## Longitudinal speed of sound, Debye temperature, elastic constant C12 and volume per atom of crystals that contain chromium

We list below the longitudinal speed of sound, Debye temperature, elastic constant C12 and volume per atom of 7 crystals that contain chromium. None of these numbers is measured: all come from PET-OMat-S calculations run in UPET.

| crystal | structure | longitudinal speed of sound (km/s) | elastic Debye temperature (K) | C12 (GPa) | volume per atom (Å³) |
|---|---|---|---|---|---|
| VCr3Te6 | R-3 | 3.68 | 251 | 25.4 | 24.843 |
| Cr6InSi | Pm-3 | 6.38 | 495 | 117.1 | 12.734 |
| Nb2Cr2C3 | I4/mmm | 7.36 | 597 | 119.2 | 11.184 |
| Ti2CrPt | Heusler | 5.40 | 378 | 126.6 | 14.747 |
| Cr4CdCoO8 | F-43m | 6.95 | 539 | 126.8 | 11.486 |
| TaNbCr2C2 | P3m1 | 6.21 | 475 | 130.5 | 11.994 |
| CrFeN2 | P-4m2 | 6.73 | 438 | 159.5 | 9.920 |

Crystals with a higher longitudinal speed of sound mostly have a smaller volume per atom. Cr6InSi and TaNbCr2C2 go against the tendency. Although the longitudinal speed of sound of Cr6InSi is higher (6.38 km/s versus 6.21 km/s), its volume per atom is larger than that of TaNbCr2C2 (12.734 Å³ versus 11.994 Å³). The volume per atom ranges from 9.920 Å³ for CrFeN2 up to 24.843 Å³ for VCr3Te6.